### Computed minimum direct gaps for crystals that contain niobium

I calculated the minimum direct gaps of 8 crystals that contain niobium with r2SCAN in the unnamed plane-wave code and list the results in the table below. All structures were relaxed with PBEsol prior to the calculations reported here. I list the mean atomic mass for reference. It follows from the chemical formula rather than from the calculations.

```
crystal           minimum direct gap (eV)  mean atomic mass (u)
Li7NbO6 (R3)                         4.52                  17.0
LaNbO4 (P2_1)                        3.99                  49.3
NbAlO4 (Pnc2)                        3.77                  30.6
NbAlO4 (P2_1)                        3.15                  30.6
TaNbO5 (C2/m)                        2.32                  50.6
Ta3NbSe10 (Pm)                       1.05                 101.8
NbSbO4 (Cmmm)                        0.59                  46.4
NbMnGaCo (F-43m)                     0.30                  69.1
```

- At the upper end of the minimum direct gap values lies Li7NbO6 with 4.52 eV. At the lower end lies NbMnGaCo with 0.30 eV.
- I observe a tendency for the mean atomic mass to decrease as the minimum direct gap increases, with some exceptions.
- An exception is found for LaNbO4 and NbAlO4 (P2_1): the minimum direct gap of LaNbO4 is larger (3.99 eV against 3.15 eV), yet its mean atomic mass is higher (49.3 u against 30.6 u).
- I find another exception in TaNbO5 and NbSbO4. With 2.32 eV against 0.59 eV, TaNbO5 has the larger minimum direct gap, but its mean atomic mass is higher than that of NbSbO4, at 50.6 u compared with 46.4 u.